**How crystals of space group R-3m that contain iodine compare: formation energy and band gap**

VASP was used to compute the formation energy and band gap of 10 crystals of space group R-3m that contain iodine with PBEsol. The table collects the results. The mean atomic mass is simply worked out from the chemical formula, not from the calculations.

| crystal | formation energy (eV/atom) | band gap (eV) | mean atomic mass (u) |
|---|---|---|---|
| Fe2PI | -0.11 | 0.00 | 67 |
| Zn2PI | -0.18 | 0.00 | 72 |
| Cu2PI | 0.06 | 0.00 | 71 |
| Au2IO3 | 0.02 | 0.00 | 95 |
| CaHgI2F2 | -2.02 | 0.66 | 89 |
| Mg2PI | -0.84 | 0.82 | 52 |
| Ba2PI | -1.54 | 1.12 | 108 |
| Sr2PI | -1.52 | 1.44 | 83 |
| Ca2PI | -1.51 | 1.48 | 60 |
| Cs4ZrHfI12 | -1.47 | 1.73 | 129 |

Take the series Mg2PI 0.82 eV, Ca2PI 1.48 eV, Sr2PI 1.44 eV, Ba2PI 1.12 eV. One element goes down its group, but the band gap follows no steady direction. There is a clear trend. A higher formation energy tends to come with a smaller band gap. A few crystals may break it. The tendency does not hold for Cs4ZrHfI12 and CaHgI2F2. With -1.47 eV/atom against -2.02 eV/atom, Cs4ZrHfI12 has the higher formation energy, but with 1.73 eV against 0.66 eV, its band gap is larger.